Calculations with HSE06 in VASP 6.6.1 gave the ionisation energy, electron affinity and minimum direct gap for 13 sheets that contain zirconium, which are tabulated below. All calculations used structures previously relaxed with PBEsol.

```
crystal      ionisation energy (eV)  electron affinity (eV)  minimum direct gap (eV)
ZrS2                          6.936                     5.0                    2.605
ZrHf2S6                       6.908                     5.0                    2.075
Zr2HfSe6                      5.991                     4.9                    1.967
ZrSe2                         6.006                     5.0                    1.869
ZrHf2Ti2S10                   6.611                     5.2                    1.858
ZrSnS4                        7.160                     6.0                    1.847
ZrTiSn2S8                     7.170                     5.5                    1.843
Zr3Se2S4                      6.436                     5.0                    1.641
Zr2Hf2Se5S3                   6.214                     5.0                    1.286
ZrTiSnSe6                     6.043                     5.2                    1.190
ZrTiSn2Se8                    6.333                     5.3                    1.158
ZrPtSe4                       5.365                     4.7                    1.113
Zr3SnS8                       7.085                     6.2                    0.889
```

The data showed a general tendency for the ionisation energy to be higher where the electron affinity was larger. The comparison of ZrTiSn2Se8 with ZrS2 ran counter to this: an electron affinity of 5.3 eV against 5.0 eV came with an ionisation energy of 6.333 eV against 6.936 eV, so the ionisation energy of ZrTiSn2Se8 was lower. A further exception was found for ZrTiSnSe6 and ZrHf2S6: ZrTiSnSe6 had the larger electron affinity (5.2 eV against 5.0 eV), yet its ionisation energy of 6.043 eV was lower than the 6.908 eV of ZrHf2S6. Averaged over the 5 crystals that contain tin, the electron affinity was 5.6 eV. The remaining crystals averaged 5.0 eV.